Each of the 6 films with (110) faces that contain oxygen below is given with its net spin moment per atom and work function. These were calculated with PBE in GPAW.

```
crystal       crystal structure                     film  net moment per atom (μB)  work function (eV)
FeSbO4(110)              I4_1md                    4.7 Å                     0.820               6.533
Zn2CuO3(110)                  –  10 Å, Cu at the surface                     0.129               5.751
Mn2CdO3(110)                  –   9 Å, Cd at the surface                     1.428               4.382
Mn2CoO3(110)                  –   9 Å, Co at the surface                     1.873               4.056
Mn2FeO3(110)                  –   9 Å, Fe at the surface                     2.097               3.749
MnO(110)                      –   9 Å, Mn at the surface                     2.368               3.457
```

MnO(110) has the largest net spin moment per atom in the table, 2.368 μB. Zn2CuO3(110) has the smallest net spin moment per atom, 0.129 μB. The net spin moment per atom and the work function tend to run opposite. A larger net spin moment per atom usually comes with a smaller work function. FeSbO4(110) and Zn2CuO3(110) go against this. The net spin moment per atom of FeSbO4(110) is larger, 0.820 μB against 0.129 μB. Yet its work function is larger, 6.533 eV against 5.751 eV.